Minimum direct gaps across crystals of space group R3m that contain oxygen

Listed are 12 crystals of space group R3m that contain oxygen with their minimum direct gaps, as calculated with LDA in Quantum ESPRESSO 7.5. The calculations use structures relaxed with PBEsol. Unlike the other columns, the mean atomic mass comes from the formula alone.

```
crystal    minimum direct gap (eV)  mean atomic mass (u)
BaAlInO4                     2.112                 49.02
ZrTiPb2O6                    2.720                 64.95
KNbO3                        2.988                 36.00
ScAlMgO4                     4.327                 22.89
InGaZnO4                     1.192                 44.85
NaNbO3                       3.223                 32.78
SrTiO3                       2.278                 36.70
Mg3Al2O6                     3.673                 20.26
MgGaInO4                     2.207                 38.98
ScInCdO4                     1.222                 48.03
Al2O3                        4.107                 20.39
HfTiPb2O6                    2.735                 73.68
```

Where the minimum direct gap is larger, the mean atomic mass is mostly lower. The trend does not hold for HfTiPb2O6 and InGaZnO4. With 2.735 eV against 1.192 eV, the minimum direct gap of HfTiPb2O6 is larger, while its mean atomic mass, 73.68 u against 44.85 u, is higher. Calculations of this kind do not show whether all of these crystals can be made, and some exist only on paper.